Crystals of space group C2/m compared by formation energy, density and mean nearest-neighbour distance

This table brings together 15 crystals of space group C2/m and their formation energy, density and mean nearest-neighbour distance. The numbers come from PBEsol calculations run in Quantum ESPRESSO 7.5. We did not calculate the mean atomic mass. It is simply worked out from the chemical formula.

| crystal | formation energy (eV/atom) | density (g/cm³) | mean atomic mass (u) | mean nearest-neighbour distance (Å) |
|---|---|---|---|---|
| Li2MgGeO4 | -2.208 | 4.12 | 21.9 | 1.96 |
| Rb2TeSe4 | -0.622 | 4.68 | 87.8 | 2.76 |
| Ti2Ag5F13 | -2.132 | 5.46 | 44.1 | 2.05 |
| YGa3Cu4O8 | -1.563 | 5.90 | 42.5 | 1.88 |
| AlGa2Cu3O6 | -1.624 | 5.93 | 37.8 | 1.88 |
| YTaO4 | -3.276 | 6.15 | 55.6 | 1.96 |
| GeSn3O8 | -1.687 | 6.71 | 46.4 | 1.97 |
| ZrHfV4N6 | -1.390 | 8.00 | 46.5 | 2.03 |
| TaNb4C5 | -0.649 | 9.26 | 61.3 | 2.21 |
| TaAs2 | -0.516 | 10.35 | 110.3 | 2.60 |
| TaWSi2Ge2 | -0.290 | 10.74 | 94.4 | 2.68 |
| CrPtO2 | -1.377 | 10.80 | 69.8 | 1.97 |
| HfWN2 | -1.006 | 15.07 | 97.6 | 2.20 |
| Ta3W2C5 | -0.335 | 15.11 | 97.1 | 2.17 |
| TaWC2 | -0.240 | 15.24 | 97.2 | 2.17 |

As a rule of thumb, the mean nearest-neighbour distance tends to be larger where the mean atomic mass is higher. There are exceptions. Not all crystals follow this pattern. The mean atomic mass is higher for HfWN2 (97.6 u) than for Rb2TeSe4 (87.8 u), whereas the mean nearest-neighbour distance of HfWN2 (2.20 Å) is smaller than that of Rb2TeSe4 (2.76 Å). Comparing YTaO4 with Ti2Ag5F13 gives a further exception. Although YTaO4 has the higher mean atomic mass of the two (55.6 u versus 44.1 u), its mean nearest-neighbour distance is smaller: 1.96 Å for YTaO4 and 2.05 Å for Ti2Ag5F13.